Volume per atom and formation energy calculated for crystals that contain lead

Listed below are 7 crystals that contain lead together with their volume per atom and formation energy. Each value comes from a calculation with rVV10 in the unnamed code.

```json
[
  {"crystal": "ScNbPb2F6", "structure": "Amm2", "volume per atom (Å³)": 16.52, "formation energy (eV/atom)": -2.4529},
  {"crystal": "NbPb2SbO6", "structure": "Pmm2", "volume per atom (Å³)": 16.79, "formation energy (eV/atom)": -1.7991},
  {"crystal": "CdCuPb2O4", "structure": "I4mm", "volume per atom (Å³)": 17.40, "formation energy (eV/atom)": -0.9302},
  {"crystal": "GePbO2", "structure": "P4/nmm", "volume per atom (Å³)": 18.10, "formation energy (eV/atom)": -1.1776},
  {"crystal": "Si4Ge4Pb3C3", "structure": "R3m", "volume per atom (Å³)": 20.05, "formation energy (eV/atom)": 0.4890},
  {"crystal": "MnPbCl6", "structure": "Pmma", "volume per atom (Å³)": 26.68, "formation energy (eV/atom)": -0.9490},
  {"crystal": "PbSe", "structure": "Cmcm", "volume per atom (Å³)": 29.86, "formation energy (eV/atom)": -0.5277}
]
```

In most cases, a larger volume per atom goes together with a higher formation energy. Comparing GePbO2 with CdCuPb2O4 shows an exception. The volume per atom of GePbO2 is larger (18.10 Å³ against 17.40 Å³), while its formation energy is lower (-1.1776 eV/atom against -0.9302 eV/atom).

The mean volume per atom is 17.43 Å³ for the 3 crystals that contain oxygen, and 23.28 Å³ for all the others. Of the crystals in the table, PbSe has the largest volume per atom, at 29.86 Å³, and ScNbPb2F6 has the smallest, at 16.52 Å³.